# Calculated change in volume per atom and distance to the site's neighbours for a set of point defects in crystals that contain oxygen

Calculations with Quantum ESPRESSO at the PBE level supply the change in volume per atom and distance to the site's neighbours of the 6 point defects in crystals that contain oxygen assembled in the table.

| crystal | crystal structure | defect | change in volume (%) | mean distance to neighbours (Å) |
|---|---|---|---|---|
| BaTiO3 | Amm2 | 16.7% Ga | 0.8 | 1.9981 |
| HfO2 | P4_2/nmc | 6.25% F, −3% biaxial strain in the (001) plane | 0.1 | 2.0814 |
| BaReO3 | cubic perovskite | F-doped, cell of 40 atoms | 1.0 | 2.1881 |
| LaYTa2O8 | P2 | 12.5% Cl | 17.3 | 2.4975 |
| BaZrO3 | I4/mcm | As-doped, cell of 30 atoms | 4.4 | 2.5198 |
| Cu3AgO2 | R-3m | Hg-doped, cell of 24 atoms | 3.2 | 2.6887 |

HfO2 with 6.25% F has the smallest change in volume per atom in the table, 0.1 %, whereas that of LaYTa2O8 with 12.5% Cl, 17.3 %, is the largest. The data suggest that the distance to the site's neighbours is generally larger in crystals whose change in volume per atom is larger. One pair that goes against it is LaYTa2O8 with 12.5% Cl and Hg-doped Cu3AgO2. Although LaYTa2O8 with 12.5% Cl has the larger change in volume per atom, 17.3 % compared with 3.2 %, its distance to the site's neighbours of 2.4975 Å is smaller than the 2.6887 Å of Hg-doped Cu3AgO2.